### Calculated density of states near the Fermi level, maximum shift of a host atom and defect formation energy of point defects in crystals that contain germanium

The table lists 7 point defects in crystals that contain germanium with their density of states near the Fermi level, maximum shift of a host atom and defect formation energy. All values were calculated with PBEsol in Quantum ESPRESSO.

```
crystal     crystal structure                                                                  defect  DOS within 0.4 eV of the Fermi level (states/eV per atom)  max. shift of a host atom (Å)  defect formation energy (eV)
W2Mo2Si7Ge                 Pm                              Si vacancy (site 7 of 7), cell of 23 atoms                                                        0.4                          0.136                           3.2
Cr3Ge                   Pm-3n                                            Ge vacancy, cell of 31 atoms                                                        0.7                          0.087                           2.7
W2MoSi4Ge2               Fmm2  Ge-on-Si antisite (next to 4 Ge, 1 Mo, 1 Si and 4 W), cell of 27 atoms                                                        0.2                          0.025                           0.6
Ti4Si7Ge                   C2                                        O interstitial, cell of 25 atoms                                                        0.4                          0.347                          −1.0
Si3Ge                    R-3m                                     Si-on-Ge antisite, cell of 32 atoms                                                        0.5                          0.099                           2.5
MoSiGe                   I4mm                                     Ge-on-Si antisite, cell of 27 atoms                                                        0.2                          0.024                           0.5
Si4GeC3                  Pmm2                                       Cu interstitial, cell of 33 atoms                                                        0.1                          0.469                           2.6
```

No clear link between the defect formation energy and the maximum shift of a host atom appears in these results. The mean maximum shift of a host atom is 0.062 Å for the 3 crystals that contain molybdenum, and 0.251 Å for the others.

The defect energies are for neutral defects. Atoms are exchanged with the pure elements.